# Computed substitution energy, distance to the site's neighbours and change in volume per atom of zinc-doped crystals

The table lists the substitution energy, distance to the site's neighbours and change in volume per atom of 10 zinc-doped crystals, calculated with SevenNet-l3i5 in SevenNet.

```
crystal    crystal structure                      defect  substitution energy (eV)  mean distance to neighbours (Å)  change in volume (%)
Ba2LaSbO6                R-3  Zn-doped, cell of 40 atoms                      6.83                            2.246                  -2.9
Li                       hcp  Zn-doped, cell of 36 atoms                     -0.46                            2.916                  -2.5
InSb             zinc blende  Zn-doped, cell of 32 atoms                     -0.05                            2.666                  -1.6
Y3In2N5                 R-3m  Zn-doped, cell of 30 atoms                      0.41                            2.382                  -1.3
BaMg2Tl              Heusler  Zn-doped, cell of 32 atoms                      0.35                            3.236                  -1.1
Ga3Sb2As                Imm2  Zn-doped, cell of 30 atoms                     -0.07                            2.588                  -0.2
BaSi2                   Pnma  Zn-doped, cell of 48 atoms                      0.76                            2.588                   0.0
Ni2Pd                 I4/mmm  Zn-doped, cell of 27 atoms                     -0.87                            2.614                   0.3
InAlN2                  P3m1  Zn-doped, cell of 32 atoms                      3.19                            2.112                   0.8
Li2MnCoP2              P-4m2  Zn-doped, cell of 48 atoms                      0.75                            2.466                   1.7
```

The substitution energy is highest for Zn-doped Ba2LaSbO6 (6.83 eV) and lowest for Zn-doped Ni2Pd (-0.87 eV). Where the substitution energy is higher, the distance to the site's neighbours is usually smaller.

Compared with Zn-doped Ni2Pd, Zn-doped BaMg2Tl has a higher substitution energy (0.35 eV against -0.87 eV) but a larger distance to the site's neighbours (3.236 Å against 2.614 Å), contrary to the trend. For the 3 crystals that contain barium, the mean substitution energy is 2.65 eV. The remaining crystals average 0.41 eV.